## Films that contain oxygen: mean nearest-neighbour distance and band gap

Using PBEsol in VASP 6.6.1, we obtain the mean nearest-neighbour distance and band gap of 7 films that contain oxygen. The table below lists the results.

| crystal | crystal structure | film | mean nearest-neighbour distance (Å) | band gap (eV) |
|---|---|---|---|---|
| TaAlO4(100) | C2/m | 5.8 Å | 1.841 | 4.358 |
| MgO2(11-20) | R-3m | 6.3 Å | 1.651 | 2.362 |
| Sr2VO4(001) | I4/mmm | 18.8 Å | 2.096 | 0.000 |
| BeO(11-20) | wurtzite | 5.4 Å | 1.560 | 5.904 |
| SnSO(001) | P2_13 | 8.6 Å | 2.140 | 0.693 |
| AlGaO3(100) | C2/m | 11.8 Å | 1.810 | 3.244 |
| HfGeO4(100) | I-4m2 | 5.7 Å | 1.857 | 2.598 |

- SnSO(001) has the largest mean nearest-neighbour distance in the table, 2.140 Å, and BeO(11-20) has the smallest, 1.560 Å.
- The table shows a general tendency for the mean nearest-neighbour distance to decrease as the band gap increases, although not in every case.
- An exception is TaAlO4(100): its band gap of 4.358 eV is larger than that of MgO2(11-20) (2.362 eV), while its mean nearest-neighbour distance of 1.841 Å is larger than that of MgO2(11-20) (1.651 Å).